For 11 point defects in crystals that contain gallium, the defect formation energy and gap between filled and empty levels were computed at the PBE level with GPAW. The results are collected in the table.

| crystal | crystal structure | defect | defect formation energy (eV) | gap between filled and empty levels (eV) |
|---|---|---|---|---|
| GaIn2Sb2As | P3m1 | In vacancy (next to 3 As and 1 Sb), cell of 23 atoms | 2.677 | 0.00 |
| GaInTe2 | – | Ga vacancy (site 2 of 2), sheet, cell of 35 atoms | 1.980 | 0.00 |
| AlGa4As5 | R3m | Ga-on-As antisite (site 1 of 5), cell of 30 atoms | 1.968 | 0.00 |
| LiGaAsI | R3m | Ga interstitial, cell of 29 atoms | 1.664 | 0.00 |
| GaSb3Te4Se2 | – | Te vacancy (site 2 of 4), sheet, cell of 19 atoms | 0.959 | 0.39 |
| Ga3BAs4 | P-43m | As-on-B antisite, cell of 32 atoms | 0.405 | 0.64 |
| Ga2SbAs | Pmm2 | Sb-on-As antisite (site 2 of 2), cell of 24 atoms | 0.399 | 0.00 |
| AlGa2Sb2As | Imm2 | Sb-on-As antisite, cell of 30 atoms | 0.348 | 0.20 |
| Li2AlGaGe2 | R3m | Al-on-Ga antisite, cell of 24 atoms | -0.067 | 0.05 |
| GaCuSeS | Cc | S-on-Se antisite, +0.75% biaxial strain in the (001) plane, cell of 32 atoms | -0.179 | 0.32 |
| Al2GaAs2P | P3m1 | Al-on-Ga antisite, cell of 24 atoms | -0.294 | 1.34 |

Crystals with a larger gap between filled and empty levels tend to have a lower defect formation energy. Against this trend, the defect formation energy of the Te vacancy in GaSb3Te4Se2 (0.959 eV) is higher than that of the Al-on-Ga antisite in Li2AlGaGe2 (-0.067 eV), even though the gap between filled and empty levels of the Te vacancy in GaSb3Te4Se2 (0.39 eV) is larger than that of the Al-on-Ga antisite in Li2AlGaGe2 (0.05 eV).

Defect energies are given for neutral defects, with atoms exchanged with the pure elements.